This table gives 12 point defects in crystals that contain sulfur and their gap between filled and empty levels and outward shift of the neighbours. All values come from PBE+D3(BJ) calculations run in VASP.

| crystal | crystal structure | defect | gap between filled and empty levels (eV) | mean outward shift of neighbours (Å) |
|---|---|---|---|---|
| TiSnSeS3 | P3m1 | Sn-on-Ti antisite, cell of 24 atoms | 0.00 | 0.11 |
| Mo4Se3S5 | P3m1 | Se-on-S antisite (site 5 of 5), cell of 36 atoms | 0.58 | 0.04 |
| HfSeS | Pm | Se-on-S antisite (site 3 of 4), cell of 24 atoms | 0.22 | 0.02 |
| HfPtSe3S | Pm | S-on-Pt antisite, cell of 24 atoms | 0.18 | 0.02 |
| WMo3Se4S4 | P3m1 | S vacancy (site 2 of 4), cell of 35 atoms | 0.12 | 0.00 |
| SnSeS | P6_3mc | S-on-Se antisite, +1.6% biaxial strain in the (0001) plane, cell of 24 atoms | 0.47 | -0.02 |
| Mo2Se3S | P3m1 | S vacancy, −1% biaxial strain in the (0001) plane, cell of 23 atoms | 0.14 | -0.03 |
| W2MoSe2S4 | Cm | S vacancy (site 1 of 4), cell of 26 atoms | 0.55 | -0.03 |
| W3MoS8 | P-6m2 | S vacancy (site 1 of 4), cell of 47 atoms | 0.40 | -0.05 |
| W3MoSe4S4 | Pm | Se vacancy (site 1 of 4), cell of 23 atoms | 0.10 | -0.05 |
| MoTeS | P3m1 | S-on-Te antisite (site 4 of 4), cell of 36 atoms | 0.00 | -0.08 |
| In2SeS | R3m | Se vacancy, cell of 27 atoms | 0.86 | -0.32 |

Knowing the outward shift of the neighbours of a crystal in this table says little about its gap between filled and empty levels. Of the crystals in the table, the Sn-on-Ti antisite in TiSnSeS3 has the largest outward shift of the neighbours, at 0.11 Å. The Se vacancy in In2SeS has the smallest, at -0.32 Å.